Below are the band gap, formation energy and density of states near the Fermi level of 10 crystals of four elements. They were calculated with VASP, using r2SCAN.

| crystal | structure | band gap (eV) | formation energy (eV/atom) | DOS within 0.2 eV of the Fermi level (states/eV per atom) |
|---|---|---|---|---|
| ZrHf2TiN2 | Amm2 | 0.0 | -1.4072 | 0.41 |
| In2GeTe2S2 | I-4m2 | 0.0 | -0.2374 | 0.28 |
| KSrNb2O6 | P4/mmm | 0.0 | -3.0341 | 0.18 |
| ZrWSiGe | Pmm2 | 0.0 | -0.1588 | 0.47 |
| Cu2Ir2W3Mo | Pm | 0.0 | 0.0782 | 0.67 |
| Ti4AlGeC2 | P-6m2 | 0.0 | -0.8734 | 0.37 |
| PdPt5SiGe2 | Amm2 | 0.0 | -0.5206 | 0.21 |
| LiAuPbN2 | P-4m2 | 0.0 | 0.6999 | 0.19 |
| HfTi2V2N5 | R-3m | 0.0 | -1.6416 | 0.49 |
| TiNbMo2Si4 | Pmm2 | 0.0 | -0.2969 | 0.48 |

At 0.6999 eV/atom, LiAuPbN2 showed the highest formation energy of the table. KSrNb2O6 showed the lowest formation energy, at -3.0341 eV/atom. Comparing formation energy with density of states near the Fermi level for these crystals gave no clear tendency in either direction.